### Band gap and ionisation energy for films that contain silicon

Below you will find 13 films that contain silicon, each with its band gap and ionisation energy. These numbers were calculated, not measured: the method is HSE06, and the program is VASP. Keep in mind that the structures were first relaxed with r2SCAN, and only then were the values calculated with another method.

| crystal | crystal structure | film | band gap (eV) | ionisation energy (eV) |
|---|---|---|---|---|
| ThSiO4(110) | I4_1/amd | 5.0 Å | 5.347 | 7.88 |
| ZnSiO3(11-20) | R3m | 7.8 Å | 4.615 | 8.16 |
| SnSiO4(110) | C222_1 | 15.4 Å | 4.409 | 9.55 |
| SiC(10-10) | wurtzite | 10.7 Å, H-capped | 3.719 | 5.56 |
| CuSi2N3(110) | Cmc2_1 | 9.5 Å | 3.505 | 5.50 |
| CuSiAsS(11-20) | R3m | 3.8 Å | 2.010 | 5.84 |
| CdSiSbN(11-20) | P3m1 | 9.8 Å | 1.434 | 5.14 |
| Cu2SiSe3(010) | Cc | 11.6 Å | 1.138 | 5.86 |
| Si5Sn(010) | Imm2 | 17.8 Å, H-capped | 1.115 | 4.60 |
| SrGaSiH(11-20) | P3m1 | 4.2 Å | 1.112 | 4.06 |
| SiSn(001) | Pmma | 12.2 Å, H-capped | 0.995 | 4.75 |
| Mg2Si(110) | antifluorite | 11.2 Å | 0.804 | 4.22 |
| CrSi2(0001) | P6_422 | 10.5 Å | 0.455 | 4.23 |

The band gap runs from 0.455 eV for CrSi2(0001) up to 5.347 eV for ThSiO4(110). As a general tendency, the ionisation energy is higher where the band gap is larger. The trend is not followed by CuSi2N3(110) and Cu2SiSe3(010). The band gap of CuSi2N3(110) is larger (3.505 eV, against 1.138 eV for Cu2SiSe3(010)), while the ionisation energy of CuSi2N3(110), at 5.50 eV, is lower than the 5.86 eV of Cu2SiSe3(010). The 3 crystals that contain oxygen have a mean band gap of 4.790 eV. For the others, the mean is 1.629 eV.